Calculated values of the minimum direct gap and electron affinity follow for 11 single layers. The method is SCAN, and the program is GPAW. The crystal structures had been relaxed with PBE beforehand.

```
crystal    minimum direct gap (eV)  electron affinity (eV)
SnPbCl4                      3.202                    4.38
SnPbBr4                      2.942                    4.34
SnPbI4                       2.775                    3.96
CdSnI4                       2.432                    3.85
SiPS3                        1.905                    3.98
CdHgI4                       1.754                    4.95
InSe                         1.747                    4.51
InTe                         1.618                    4.05
Hf2SnSeS5                    1.585                    5.55
TaNbPdS6                     0.724                    5.88
NbMoS4                       0.321                    5.96
```

Highest value of electron affinity: NbMoS4, 5.96 eV. Lowest value: CdSnI4, 3.85 eV. Crystals with a larger electron affinity mostly have a smaller minimum direct gap.

An exception: SnPbCl4, with a larger electron affinity than CdSnI4 (4.38 eV against 3.85 eV), has a minimum direct gap of 3.202 eV, which is larger than the 2.432 eV of CdSnI4. The 4 crystals that contain sulfur have a mean electron affinity of 5.34 eV. The others have a mean of 4.29 eV.